### Ionisation energy, electron affinity and minimum direct gap across films with (010) faces

Each row holds one of 16 films with (010) faces, with its ionisation energy, electron affinity and minimum direct gap as calculated by PBE0@PBE in GPAW. Before these calculations, we relax all crystal structures with LDA.

```json
[
  {"crystal": "Ga2S3(010)", "crystal structure": "Cc", "film": "6.3 Å", "ionisation energy (eV)": 7.47, "electron affinity (eV)": 3.693, "minimum direct gap (eV)": 3.78},
  {"crystal": "SnSiO4(010)", "crystal structure": "Cmmm", "film": "15.9 Å", "ionisation energy (eV)": 8.81, "electron affinity (eV)": 4.569, "minimum direct gap (eV)": 4.35},
  {"crystal": "MgZn2S3(010)", "crystal structure": "Cc", "film": "17.2 Å", "ionisation energy (eV)": 7.23, "electron affinity (eV)": 2.582, "minimum direct gap (eV)": 4.65},
  {"crystal": "Ga3AlAs4(010)", "crystal structure": "Cm", "film": "7.9 Å", "ionisation energy (eV)": 5.98, "electron affinity (eV)": 3.256, "minimum direct gap (eV)": 2.99},
  {"crystal": "Si2GeN4(010)", "crystal structure": "P2_1/m", "film": "7.4 Å", "ionisation energy (eV)": 7.03, "electron affinity (eV)": 3.947, "minimum direct gap (eV)": 3.09},
  {"crystal": "Al3Sb2As(010)", "crystal structure": "Imm2", "film": "6.3 Å", "ionisation energy (eV)": 5.82, "electron affinity (eV)": 4.545, "minimum direct gap (eV)": 1.52},
  {"crystal": "ZrO2(010)", "crystal structure": "P2_1/c", "film": "7.8 Å", "ionisation energy (eV)": 5.13, "electron affinity (eV)": 0.944, "minimum direct gap (eV)": 4.19},
  {"crystal": "MgZn2TeS2(010)", "crystal structure": "–", "film": "12 Å, Te at the surface", "ionisation energy (eV)": 5.40, "electron affinity (eV)": 2.621, "minimum direct gap (eV)": 2.78},
  {"crystal": "ZnCdHgS3(010)", "crystal structure": "Imm2", "film": "4.0 Å", "ionisation energy (eV)": 6.64, "electron affinity (eV)": 3.177, "minimum direct gap (eV)": 3.46},
  {"crystal": "SrLiSb(010)", "crystal structure": "Pnma", "film": "7.1 Å", "ionisation energy (eV)": 4.04, "electron affinity (eV)": 1.633, "minimum direct gap (eV)": 2.41},
  {"crystal": "Li2TaNbN4(010)", "crystal structure": "C2/m", "film": "7.6 Å", "ionisation energy (eV)": 5.31, "electron affinity (eV)": 2.865, "minimum direct gap (eV)": 2.44},
  {"crystal": "ZnCd2Te2Se(010)", "crystal structure": "Imm2", "film": "8.7 Å", "ionisation energy (eV)": 6.00, "electron affinity (eV)": 3.303, "minimum direct gap (eV)": 2.69},
  {"crystal": "Al3GaSbAs3(010)", "crystal structure": "Cm", "film": "8.1 Å", "ionisation energy (eV)": 5.82, "electron affinity (eV)": 3.621, "minimum direct gap (eV)": 2.59},
  {"crystal": "Ta2O5(010)", "crystal structure": "Cmmm", "film": "12.9 Å", "ionisation energy (eV)": 7.18, "electron affinity (eV)": 3.695, "minimum direct gap (eV)": 4.51},
  {"crystal": "MgZn2SeS2(010)", "crystal structure": "–", "film": "12 Å, Se at the surface", "ionisation energy (eV)": 6.71, "electron affinity (eV)": 2.647, "minimum direct gap (eV)": 4.06},
  {"crystal": "ZnCd2Te2S(010)", "crystal structure": "Imm2", "film": "8.6 Å", "ionisation energy (eV)": 5.93, "electron affinity (eV)": 3.398, "minimum direct gap (eV)": 2.53}
]
```

As a rule, though not without exceptions, the minimum direct gap is larger where the ionisation energy is higher. Compare ZnCd2Te2Se(010) with ZrO2(010): ZnCd2Te2Se(010) has a higher ionisation energy (6.00 eV against 5.13 eV), and still its minimum direct gap is smaller (2.69 eV against 4.19 eV).